Volume per atom and density of crystals that contain oxygen

Calculations with r2SCAN in VASP 6.6.1 gave volume per atom and density for 8 crystals that contain oxygen. The results are listed below. The column for mean atomic mass is not a result of the calculations. It is taken from the formula.

| crystal | structure | volume per atom (Å³) | mean atomic mass (u) | density (g/cm³) |
|---|---|---|---|---|
| PbO | CsCl type | 16.10 | 111.60 | 11.51 |
| TaAgO3 | R-3c | 12.14 | 67.36 | 9.21 |
| Sn3O | Cu3Au type | 21.53 | 93.03 | 7.17 |
| CdO2 | Pa-3 | 12.60 | 48.14 | 6.34 |
| CuO | wurtzite | 11.10 | 39.77 | 5.95 |
| ZnO2 | Pa-3 | 9.68 | 32.46 | 5.57 |
| TiO | WC type | 9.65 | 31.93 | 5.50 |
| TiO3 | Cu3Au type | 8.09 | 23.97 | 4.92 |

- PbO has the highest density in the table, 11.51 g/cm³. The lowest density belongs to TiO3, with 4.92 g/cm³.
- Where the mean atomic mass is higher, the density is mostly higher too.
- Sn3O does not follow this. Its mean atomic mass is higher than that of TaAgO3, 93.03 u against 67.36 u. Yet its density is lower: 7.17 g/cm³ against 9.21 g/cm³.
- The atoms of Sn3O are heavier than those of TaAgO3. Yet Sn3O is less dense. The reason is volume. The volume per atom is 21.53 Å³ for Sn3O and 12.14 Å³ for TaAgO3. Density equals mean atomic mass divided by volume per atom.